The density and lattice parameter a of crystals of space group P4_2/mnm

Calculations with PBEsol in the unnamed plane-wave code give the density and lattice parameter a of 9 crystals of space group P4_2/mnm, collected in the table.

```
crystal,density (g/cm³),a (Å)
AlN,3.1,5.294
GaN,5.8,5.470
MgO,2.7,5.510
BP,2.8,5.532
BAs,5.0,5.837
Ga3Co,7.4,6.168
ZnS,4.0,6.518
WTe2,9.4,6.596
In3Co,8.3,6.766
```

In most cases, the density is higher where the lattice parameter a is larger. The trend does not hold for MgO and AlN. Although the lattice parameter a of MgO is larger (5.510 Å versus 5.294 Å), its density, 2.7 g/cm³, is lower than that of AlN, 3.1 g/cm³. The density spans from 2.7 g/cm³ for MgO to 9.4 g/cm³ for WTe2. GaN (lattice parameter a 5.470 Å, density 5.8 g/cm³) and MgO (lattice parameter a 5.510 Å, density 2.7 g/cm³) match in lattice parameter a but not in density.